Computed surface energy, density of states at the Fermi level, mean nearest-neighbour distance and work function for films with (010) faces

Calculated surface energy, density of states at the Fermi level, mean nearest-neighbour distance and work function (method r2SCAN, code unnamed) are tabulated for 6 films with (010) faces.

| crystal | crystal structure | film | surface energy (J/m²) | DOS at the Fermi level (states/eV per atom) | mean nearest-neighbour distance (Å) | work function (eV) |
|---|---|---|---|---|---|---|
| TiSi2(010) | Immm | 5.1 Å | 1.9 | 0.74 | 2.5801 | 4.273 |
| NiPtSi2(010) | Pmn2_1 | 5.4 Å | 1.9 | 0.70 | 2.3110 | 5.093 |
| ZrTi2N3(010) | Immm | 8.8 Å | 1.5 | 0.43 | 2.0881 | 2.451 |
| NiPtSiGe(010) | Pmn2_1 | 10.8 Å | 1.6 | 0.32 | 2.3714 | 4.820 |
| Cu5Pt(010) | C2/m | 11.8 Å | 1.7 | 0.32 | 2.5256 | 4.492 |
| Nb2VWO8(010) | Cmm2 | 3.4 Å | 1.1 | 0.20 | 1.9381 | 4.802 |

A higher density of states at the Fermi level mostly goes with a higher surface energy. ZrTi2N3(010) has a higher density of states at the Fermi level than Cu5Pt(010), 0.43 states/eV per atom against 0.32 states/eV per atom, but a lower surface energy, 1.5 J/m² against 1.7 J/m². This runs against the trend. In the table, Nb2VWO8(010) has the lowest density of states at the Fermi level, 0.20 states/eV per atom, and TiSi2(010) the highest, 0.74 states/eV per atom. Splitting the table into the 3 crystals that contain silicon and the rest gives mean densities of states at the Fermi level of 0.59 states/eV per atom and 0.32 states/eV per atom.